# Computed volume per atom, shortest interatomic distance and band gap of crystals of three elements

The volume per atom, shortest interatomic distance and band gap shown here for 11 crystals of three elements come from PBE calculations run in the unnamed code.

```
crystal	structure	volume per atom (Å³)	shortest distance (Å)	band gap (eV)
CaClF	P4/nmm	17.7	2.37	5.66
LiCrO2	R-3m	9.0	2.01	1.15
CuInS2	chalcopyrite	21.8	2.33	0.00
AgInTe2	chalcopyrite	35.1	2.81	0.05
Ti2InB2	P-6m2	13.1	1.78	0.00
Cs3AuS	Pm-3m	59.5	3.34	1.14
VPbO3	P4mm	14.5	1.65	0.00
TlBiS2	R-3m	27.9	2.87	0.50
Cs2SnI6	Fm-3m	48.4	2.91	0.25
ZnSnN2	Pna2_1	13.9	2.07	0.11
CaTiSe3	cubic perovskite	24.9	2.50	0.00
```

The largest shortest interatomic distance in the table belongs to Cs3AuS (3.34 Å), the smallest to VPbO3 (1.65 Å). As a rule, a larger volume per atom goes with a larger shortest interatomic distance in this table, though not in every case. Not every pair follows this. For VPbO3, the volume per atom is larger than for LiCrO2 (14.5 Å³ against 9.0 Å³), but the shortest interatomic distance is smaller (1.65 Å against 2.01 Å).